## Computed entropy at 298 K, linear thermal expansion coefficient at 300 K, transverse speed of sound and elastic constant C33 of crystals that contain oxygen

The table lists entropy at 298 K, linear thermal expansion coefficient at 300 K, transverse speed of sound and elastic constant C33 for 10 crystals that contain oxygen. All values were calculated with PET-OMAD-S in UPET.

| crystal | entropy at 298 K (J/(K·mol of atoms)) | linear thermal expansion at 300 K (×10⁻⁶/K) | transverse speed of sound (km/s) | C33 (GPa) |
|---|---|---|---|---|
| BaMoO4 (I4_1/a) | 26 | 14 | 2.2 | 80 |
| Ba2CuClO2 (R-3m) | 35 | 13 | 1.7 | 59 |
| LiCoO2 (R-3m) | 13 | 13 | 4.2 | 238 |
| CdCO3 (R-3c) | 20 | 10 | 2.7 | 99 |
| BaZrO3 (I4/mcm) | 26 | 9 | 3.4 | 300 |
| PbAs2O6 (P-31m) | 20 | 8 | 2.9 | 138 |
| GaCuO2 (R-3m) | 22 | 7 | 3.0 | 487 |
| Al2O3 (R-3c) | 11 | 6 | 6.2 | 443 |
| ScAsO4 (I4_1/amd) | 18 | 5 | 4.0 | 347 |
| MgZnO2 (R3m) | 19 | 5 | 3.2 | 213 |

As a rule, the entries with a higher transverse speed of sound are also those with a higher elastic constant C33. Compare LiCoO2 with GaCuO2. LiCoO2 has the higher transverse speed of sound, 4.2 km/s against 3.0 km/s, and still its elastic constant C33 of 238 GPa is lower than the 487 GPa of GaCuO2. Averaged over the 3 crystals that contain barium, the elastic constant C33 is 146 GPa. The remaining crystals average 281 GPa.